**Calculated surface energy and mean nearest-neighbour distance of films with (100) faces**

Below are 16 films with (100) faces with their surface energy and mean nearest-neighbour distance, each calculated with PET-OMat-S+D3(BJ) using UPET.

| crystal | crystal structure | film | surface energy (J/m²) | mean nearest-neighbour distance (Å) |
|---|---|---|---|---|
| Ba2CdAs2(100) | Cmc2_1 | 9.1 Å | 0.83 | 2.883 |
| K3Na2Cl5(100) | Immm | 6.2 Å | 0.41 | 2.877 |
| NbAs2(100) | C2/m | 16.4 Å | 1.74 | 2.606 |
| TiBrCl(100) | P4/nmm | 11.5 Å | 0.34 | 2.585 |
| TaAs(100) | I4_1md | 8.6 Å | 2.94 | 2.570 |
| NbAsP(100) | C2/m | 8.0 Å | 1.78 | 2.547 |
| NbP(100) | I4_1md | 6.7 Å | 3.27 | 2.460 |
| Ga3SbAsP(100) | Imm2 | 6.0 Å | 0.79 | 2.454 |
| Al4GaAs5(100) | Imm2 | 6.0 Å | 0.96 | 2.447 |
| Ga6Sb2AsP3(100) | C2 | 6.1 Å | 0.76 | 2.413 |
| Ga3Fe(100) | P4_2/mnm | 9.3 Å | 1.95 | 2.403 |
| ZnCd2S3(100) | C2 | 18.0 Å | 0.59 | 2.388 |
| Zn2SeS(100) | Pmn2_1 | 3.9 Å | 0.48 | 2.301 |
| YSc4N5(100) | C2/m | 13.9 Å | 3.33 | 2.152 |
| ScIn2N3(100) | Cmc2_1 | 5.3 Å | 1.68 | 2.089 |
| SnO2(100) | rutile | 4.8 Å | 1.39 | 2.033 |

Across the table, the mean nearest-neighbour distance does not follow the surface energy in any obvious way. The surface energy is highest for YSc4N5(100), with 3.33 J/m², and lowest for TiBrCl(100), with 0.34 J/m².